For 11 crystals of space group R3m, the band gap and volume per atom were calculated with PBE. The calculations were run in VASP 6.6.1, and the results are collected in the table.

```
crystal,band gap (eV),volume per atom (Å³)
Zr2Rh2BiSb,1.07,21.684
Hf2NbMoC4,0.00,11.629
TiFeO3,0.18,14.052
ZnCdIN,0.00,19.870
CsGeCl3,2.08,33.631
Si5Ge2C3,0.00,13.843
Sn2Pb5Se2S5,0.16,27.310
Ti2Cu2Ag,0.00,15.321
Al5AsP4,1.32,21.371
BaYbPI,1.46,34.895
Ti2V2WC5,0.00,9.763
```

A mean band gap of 0.00 eV is found for the 3 crystals that contain carbon, compared with 0.78 eV for the rest. In general, the band gap is larger where the volume per atom is larger. This does not hold for every pair. ZnCdIN has a larger volume per atom than TiFeO3 (19.870 Å³ against 14.052 Å³), but a smaller band gap (0.00 eV against 0.18 eV).

Calculations like these leave open whether all listed crystals can be made, since some of them exist only on paper.